The table below lists the ionisation energy and electron affinity of 14 single layers, as calculated with SCAN in GPAW. All calculations start from structures that had previously been relaxed with PBEsol.

| crystal | ionisation energy (eV) | electron affinity (eV) |
|---|---|---|
| SnSO4 | 8.3 | 3.6 |
| WMoSe4 | 5.4 | 3.8 |
| SbI3 | 6.3 | 3.9 |
| BiI3 | 6.7 | 3.9 |
| BiSbI6 | 6.4 | 3.9 |
| GeP | 5.8 | 4.0 |
| Sc2Sb2Te3S3 | 5.2 | 4.2 |
| CrCl3 | 7.5 | 4.4 |
| SnSeO4 | 8.2 | 4.4 |
| Ti2GeO2 | 5.4 | 5.2 |
| SnSe2 | 6.3 | 5.2 |
| HfTiSe2S2 | 6.6 | 5.7 |
| TiSn2S6 | 6.7 | 5.8 |
| ZrSnS4 | 6.9 | 6.3 |

No clear relation between ionisation energy and electron affinity is apparent in this table. Of the crystals in the table, SnSO4 has the highest ionisation energy, at 8.3 eV, and Sc2Sb2Te3S3 the lowest, at 5.2 eV.